Below are 12 crystals that contain sodium with their band gaps. We computed them with TASK, using GPAW 26.7.0. Before the calculations, the structures were relaxed with PBEsol. Unlike the other columns, the mean atomic mass follows directly from the formula.

```
crystal              band gap (eV)  mean atomic mass (u)
NaLaZn2Cd2P4 (Pm)              1.5                    64
Na3SbSe4 (I-43m)               1.7                    63
NaMnAs (P4/nmm)                1.4                    51
Na2PtCl6 (Fm-3m)               2.2                    50
Cs2NaYF6 (Fm-3m)              10.3                    49
Cs2NaScF6 (Fm-3m)              8.4                    45
NaMgAs (P4/nmm)                3.0                    41
NaLaTi2O6 (P4/mmm)             2.8                    35
NaLi2CuO2 (I4mm)               3.5                    22
NaF (rock salt)               10.4                    21
Na2O (antifluorite)            4.3                    21
NaCNO (R3m)                    7.4                    16
```

Where the mean atomic mass is higher, the band gap is usually smaller. Not all crystals follow this. Cs2NaYF6 has a higher mean atomic mass than NaLi2CuO2, 49 u against 22 u. Its band gap, 10.3 eV, is still larger than the 3.5 eV of NaLi2CuO2.